# On the change in volume per atom and distance to the site's neighbours of point defects in crystals that contain niobium

For 8 point defects in crystals that contain niobium, the change in volume per atom and distance to the site's neighbours were calculated with HSE12s in the unnamed plane-wave code, and the results are collected in the following table.

| crystal | crystal structure | defect | change in volume (%) | mean distance to neighbours (Å) |
|---|---|---|---|---|
| Nb3S4 | P6_3/m | N-doped, cell of 28 atoms | -3.1 | 2.372 |
| NbAlRu2 | Heusler | Ge-doped, cell of 32 atoms | -0.2 | 2.644 |
| NbN | WC type | Fe-doped, cell of 36 atoms | -0.6 | 2.254 |
| Sr3NbAl2O9 | P-3m1 | 11.1% La | 0.0 | 2.678 |
| Nb | bcc | Lu-doped, cell of 32 atoms | 1.5 | 2.968 |
| BaNb4O6 | P4/mmm | Ta-doped, cell of 33 atoms | 0.0 | 2.058 |
| Nb3Si | Pm-3n | Sb-doped, cell of 32 atoms | 1.5 | 2.926 |
| Nb2AlC | P6_3/mmc | 12.5% Cd | 1.2 | 3.009 |

A tendency is seen for the change in volume per atom to increase with the distance to the site's neighbours: crystals with a larger distance to the site's neighbours mostly show a larger change in volume per atom. Comparison of N-doped Nb3S4 with Ta-doped BaNb4O6 shows a departure from this pattern. The distance to the site's neighbours of N-doped Nb3S4 is larger (2.372 Å compared with 2.058 Å), whereas its change in volume per atom is smaller (-3.1 % compared with 0.0 %).